The 8 crystals of space group I4mm below are listed with their net spin moment per atom and degree of spin polarisation near the Fermi level, computed by PBE in CP2K 2026.2. Crystal structures were relaxed beforehand with PBEsol.

| crystal | net moment per atom (μB) | degree of spin polarisation (%) |
|---|---|---|
| TaCrN2 | 0.51 | 17.07 |
| BaCaVO4 | 0.12 | 85.43 |
| BaMgIrO4 | 0.14 | 58.35 |
| AlCoRu | 0.71 | 17.20 |
| ZrRuPb2O6 | 0.20 | 94.88 |
| MnFeCo | 2.09 | 40.42 |
| InFeMo | 0.47 | 10.88 |
| AlCoPt | 0.31 | 58.19 |

- The table shows a broad inverse relation between degree of spin polarisation near the Fermi level and net spin moment per atom: a higher degree of spin polarisation near the Fermi level usually accompanies a smaller net spin moment per atom.
- Counter to this, MnFeCo combines a higher degree of spin polarisation near the Fermi level than InFeMo (40.42 % against 10.88 %) with a larger net spin moment per atom (2.09 μB against 0.47 μB).
- For the 3 members that contain oxygen, the mean degree of spin polarisation near the Fermi level is 79.55 %. For all other members it is 28.75 %.